The table lists the band gaps of 7 crystals of space group Pc, calculated with PBEsol in SIESTA. All structures used here had previously been relaxed with r2SCAN. Values of the mean atomic mass follow from the composition and were not obtained from the calculations.

| crystal | mean atomic mass (u) | band gap (eV) |
|---|---|---|
| Li2AlGaO4 | 21.82 | 4.1 |
| ZrHfO4 | 55.62 | 3.8 |
| Sc3InO6 | 34.57 | 3.7 |
| ScIn3O6 | 48.54 | 1.8 |
| HfVO4 | 48.90 | 0.0 |
| TaNbP2 | 83.95 | 0.0 |
| Cd2GeSnAsP3 | 73.00 | 0.0 |

A larger band gap usually goes together with a lower mean atomic mass in this table. ZrHfO4 has a larger band gap than ScIn3O6 (3.8 eV against 1.8 eV), but its mean atomic mass is higher (55.62 u against 48.54 u).